Here are 20 point defects in crystals that contain oxygen with their change in volume per atom, distance to the site's neighbours and maximum atomic spin moment. The values were calculated with PBEsol, using VASP.

```
crystal    crystal structure                                             defect  change in volume (%)  mean distance to neighbours (Å)  max. spin moment of an atom (μB)
Cs2NiO2               I4/mmm                         Ga-doped, cell of 25 atoms                 0.451                            1.687                              1.09
SiO2                    Ima2                                            12.5% N                 1.506                            1.700                              0.53
SnSiO4                    Pc                                            6.25% N                 0.510                            1.746                              0.57
ZrHfGe2O8              I-4m2                         Al-doped, cell of 36 atoms                -0.097                            1.749                              0.12
GeFe2O4               spinel                         Al-doped, cell of 28 atoms                -0.798                            1.784                              3.64
K2V2MnO7             P-42_1m                         Ti-doped, cell of 24 atoms                 0.881                            1.822                              4.09
Na2NiO2                 Immm  14.3% Al, −0.5% biaxial strain in the (100) plane                 0.867                            1.824                              0.32
MgZnW2O8                  P2                          V-doped, cell of 24 atoms                -1.637                            1.915                              0.15
LaTaO4                Cmc2_1                         Mo-doped, cell of 24 atoms                -0.824                            1.958                              0.68
Li4GeO4                 Cmcm                         Sb-doped, cell of 36 atoms                 3.031                            1.986                              0.20
Mg3GaInO6                R3m                          N-doped, cell of 33 atoms                 0.896                            2.033                              0.49
HfTi3O8                   Pm                          N-doped, cell of 24 atoms                 0.544                            2.045                              0.45
Ba2TiPbO6              Fm-3m                                            16.7% N                 1.974                            2.090                              0.54
Si3GeO8                 Cmmm                          P-doped, cell of 24 atoms                 8.424                            2.126                              0.40
CsAgO                 I4/mmm                          P-doped, cell of 36 atoms                 3.771                            2.276                              0.27
LaYNb2O8                  C2                                            6.25% P                 4.904                            2.296                              0.25
SiGeN2O                 P2_1                                           16.7% As                 2.569                            2.330                              0.37
MgZnO2                  C2/m                          P-doped, cell of 32 atoms                 5.976                            2.346                              0.20
Li2Si2O5                Ccc2                                           12.5% Cd                 3.562                            2.371                              0.25
Ca3CdO4                 Cmmm                          P-doped, cell of 32 atoms                 4.688                            2.594                              0.31
```

The change in volume per atom ranges from -1.637 % for V-doped MgZnW2O8 up to 8.424 % for P-doped Si3GeO8. As a rough guide, the crystals whose change in volume per atom is larger are mostly also the ones whose distance to the site's neighbours is larger. An example that does not fit is SiO2 with 12.5% N, whose change in volume per atom of 1.506 % is larger than the -0.824 % of Mo-doped LaTaO4, while its distance to the site's neighbours, at 1.700 Å, is smaller than the 1.958 Å of Mo-doped LaTaO4.